## Calculated density of states near the Fermi level and work function of films with (110) faces

Below are calculated density of states near the Fermi level and work function for 9 films with (110) faces. The values come from rVV10 calculations run in VASP. Structure relaxation was done separately, with PBE, before these calculations.

| crystal | crystal structure | film | DOS within 0.2 eV of the Fermi level (states/eV per atom) | work function (eV) |
|---|---|---|---|---|
| CoPt(110) | P4/mmm | 7.6 Å | 1.53 | 5.332 |
| MgRh(110) | CsCl type | 8.8 Å | 0.90 | 4.481 |
| Hf2NiRu(110) | Heusler | 9.1 Å | 0.75 | 4.264 |
| TiMoSi4(110) | F222 | 6.1 Å | 0.64 | 4.413 |
| AlFeCo2(110) | P4/mmm | 8.1 Å | 0.63 | 4.951 |
| TaVC2(110) | P4/mmm | 10.9 Å | 0.56 | 4.097 |
| TiN(110) | rock salt | 7.5 Å | 0.54 | 3.384 |
| ZrTiN2(110) | P4/mmm | 8.9 Å | 0.53 | 2.586 |
| AlGeAsSe(110) | P4/mmm | 10.9 Å | 0.22 | 4.384 |

CoPt(110) has the highest density of states near the Fermi level in the table (1.53 states/eV per atom), and AlGeAsSe(110) has the lowest density of states near the Fermi level (0.22 states/eV per atom). Across the table, work function and density of states near the Fermi level largely rise together. Compare AlFeCo2(110) and Hf2NiRu(110): work function 4.951 eV and 4.264 eV, density of states near the Fermi level 0.63 states/eV per atom and 0.75 states/eV per atom. Despite the larger work function, AlFeCo2(110) has the lower density of states near the Fermi level. AlGeAsSe(110) and TaVC2(110) also depart from the trend. The work function of AlGeAsSe(110) is larger, 4.384 eV compared with 4.097 eV, but its density of states near the Fermi level of 0.22 states/eV per atom is lower than the 0.56 states/eV per atom of TaVC2(110).